### Crystals of space group Pm compared by Debye temperature, shear modulus, minimum optical phonon frequency and volume per atom

Below are the Debye temperature, shear modulus, minimum optical phonon frequency and volume per atom of 13 crystals of space group Pm. Each value comes from a PET-MAD-S 1.6 calculation carried out in UPET 0.3.1.

```
crystal	elastic Debye temperature (K)	shear modulus (GPa)	min. optical phonon at Γ (cm⁻¹)	volume per atom (Å³)
ZnCd3Te4	163.4	14.05	25	33.420
Ga3In3Sb5P	229.8	25.46	38	30.286
Al4Sb2AsP	343.9	34.94	63	25.337
Ba4ClF7	174.4	9.79	36	20.560
In3B5As8	267.2	25.53	46	19.729
ZrHfPdSi	275.8	43.14	88	18.245
ZrTi3Si3Ge	527.6	82.63	133	15.857
ZrTa3Si4	438.0	108.81	113	15.574
Pt2WMo	338.4	115.63	83	15.285
Ti3VSi4	647.7	101.46	170	14.298
TaSbO5	445.8	67.37	60	13.709
ScAlGa2N4	620.9	84.77	137	11.853
WSiC2	482.3	90.43	56	11.554
```

The minimum optical phonon frequency and the Debye temperature largely go together: a higher minimum optical phonon frequency usually comes with a higher Debye temperature. One exception is ZrHfPdSi, which has a higher minimum optical phonon frequency than WSiC2 (88 cm⁻¹ against 56 cm⁻¹) but a lower Debye temperature (275.8 K against 482.3 K). The Debye temperature ranges from 163.4 K for ZnCd3Te4 up to 647.7 K for Ti3VSi4.